### Bulk modulus, density and mean nearest-neighbour distance of crystals of space group Pm-3m

The table lists the bulk modulus, density and mean nearest-neighbour distance of 10 crystals of space group Pm-3m, calculated with optB88-vdW in SIESTA. The mean atomic mass column is taken from the formulas rather than computed.

```
crystal,bulk modulus (GPa),density (g/cm³),mean nearest-neighbour distance (Å),mean atomic mass (u)
Y4PN3,129,5.257,2.57,53.6
Pb4Se3S,51,7.642,3.10,137.2
Mg3ZnO4,152,4.303,2.14,25.3
S,80,2.967,2.62,32.1
Y4PTe3,70,5.752,3.03,96.2
Mg4Se3S,63,3.732,2.73,45.8
SnPb3O,53,9.316,2.78,151.3
Te5S3,59,5.529,3.02,91.8
ZnCd3O4,155,7.700,2.33,58.3
Sn4Se3S,52,5.514,3.04,93.0
```

Crystals with a higher mean atomic mass tend to have a higher density as well. Y4PTe3 runs against this trend: its mean atomic mass is higher than that of ZnCd3O4 (96.2 u against 58.3 u), yet its density, at 5.752 g/cm³, is lower than the 7.700 g/cm³ of ZnCd3O4.

More room per atom explains why Y4PTe3 is less dense than ZnCd3O4 despite its heavier atoms. The volume per atom is 27.763 Å³ for Y4PTe3 and 12.578 Å³ for ZnCd3O4. Of all entries, SnPb3O has the highest density, at 9.316 g/cm³, and S the lowest, at 2.967 g/cm³.